**Calculated band gaps of crystals that contain oxygen**

For 7 crystals that contain oxygen, the band gaps were calculated with PBE+U using VASP, and the results are collected in the table below. Structural relaxation was carried out separately, using r2SCAN, before the properties were calculated. The calculations do not produce the mean atomic mass, which is determined by the formula of each crystal.

```
crystal    structure  mean atomic mass (u)  band gap (eV)
MgSiO3           R3c                  20.1            5.5
SrCaZr2O6     P4/mmm                  40.6            3.3
MgZnO2      I4_1/amd                  30.4            2.6
WMoO6           Imma                  47.0            0.4
InCuSnO4      Pmc2_1                  51.6            0.0
IrMoO5          Amm2                  52.6            0.0
InAuSnO4      Pmc2_1                  70.6            0.0
```

As a rule, though not in every case, the mean atomic mass is lower where the band gap is larger. For SrCaZr2O6 and MgZnO2 the pattern is reversed: SrCaZr2O6 has the larger band gap (3.3 eV vs 2.6 eV) but the higher mean atomic mass (40.6 u vs 30.4 u).